### Summary of minimum optical phonon frequency and mean nearest-neighbour distance across crystals of three elements

This table holds minimum optical phonon frequency and mean nearest-neighbour distance of 7 crystals of three elements, each computed with LDA using VASP.

| crystal | structure | min. optical phonon at Γ (cm⁻¹) | mean nearest-neighbour distance (Å) |
|---|---|---|---|
| Si4GeC3 | P-43m | 201 | 1.9836 |
| TiVC2 | P4/mmm | 297 | 2.0803 |
| NaRhO2 | R-3m | 187 | 2.1140 |
| Sc3AlN4 | Cmmm | 175 | 2.1506 |
| Zn2IBr3 | P-6m2 | -42 | 2.5287 |
| In4SeS5 | C2 | 59 | 2.5441 |
| TaV2W3 | Cmmm | 63 | 2.6064 |

The mean nearest-neighbour distance ranges from 1.9836 Å for Si4GeC3 to 2.6064 Å for TaV2W3. Where the minimum optical phonon frequency is higher, the mean nearest-neighbour distance is smaller in most cases. The comparison between TaV2W3 and Zn2IBr3 breaks the pattern. The minimum optical phonon frequency is 63 cm⁻¹ for TaV2W3 and -42 cm⁻¹ for Zn2IBr3, but the mean nearest-neighbour distance of TaV2W3, 2.6064 Å, is larger than the 2.5287 Å found for Zn2IBr3. Imaginary frequencies appear in the table as negative values, and their presence means the structure is not stable in this form.